Table of effective hole mass, lattice parameter a and minimum direct gap for crystals of space group P3m1

I calculated the effective hole mass, lattice parameter a and minimum direct gap of 10 crystals of space group P3m1 with optB86b-vdW in VASP 6.6.1, and the table below lists the results.

```
crystal	hole mass (mₑ)	a (Å)	minimum direct gap (eV)
Ga4TeSeS2	0.25	3.7797	0.31
AlBSbP	0.27	3.7740	1.13
Al6SbAs3P2	0.29	4.0267	0.49
Hf3Se2S4	0.31	3.6529	1.31
Al4TeSeS2	0.31	3.7509	1.13
BeCdSeS	0.36	3.8163	0.94
InAlN2	0.40	3.3179	0.92
MgPbS2	0.65	4.0839	1.58
GaAlN2	0.66	3.1572	2.81
AlBN2	0.83	2.8637	5.04
```

Where the effective hole mass is larger, the minimum direct gap is usually larger too. The rule is not strict. Compare InAlN2 and AlBSbP. The effective hole mass of InAlN2 is larger (0.40 mₑ against 0.27 mₑ), and still its minimum direct gap is smaller (0.92 eV against 1.13 eV).

A caveat: calculations of this kind don't show which of these crystals can be made, and a few exist only in theory.